For each of 14 crystals of space group P3m1, we calculated the volume per atom and bulk modulus with MACE-MPA-0, using MACE.

| crystal | volume per atom (Å³) | bulk modulus (GPa) |
|---|---|---|
| TiMo3C3N | 10.403 | 330.50 |
| Hf2NbC2N | 11.910 | 279.25 |
| ZrTiWN3 | 10.736 | 265.09 |
| HfCr5CN5 | 8.940 | 251.71 |
| AlBN2 | 8.286 | 225.84 |
| Ti2TaSiC2 | 12.271 | 212.22 |
| CoPdPt | 14.340 | 207.39 |
| Si2PbC3 | 13.046 | 192.74 |
| AlCuPt | 14.331 | 147.76 |
| ZrHfTiSe6 | 21.370 | 85.05 |
| Zn2SeO | 17.696 | 70.86 |
| Si5Ge5Pb2 | 24.555 | 61.75 |
| GaBSbN | 15.905 | 59.97 |
| SrMgCuBi2 | 30.094 | 39.43 |

Sorting the table by volume per atom shows the bulk modulus mostly decreasing as the volume per atom increases. The trend has exceptions. Hf2NbC2N has a larger volume per atom than AlBN2 (11.910 Å³ against 8.286 Å³), yet its bulk modulus, 279.25 GPa, is higher than that of AlBN2, 225.84 GPa.

AlBN2 and SrMgCuBi2 mark the lower and upper limits of the volume per atom, with 8.286 Å³ and 30.094 Å³ respectively. The 6 crystals that contain nitrogen have a mean volume per atom of 11.030 Å³, compared with 18.463 Å³ for the rest.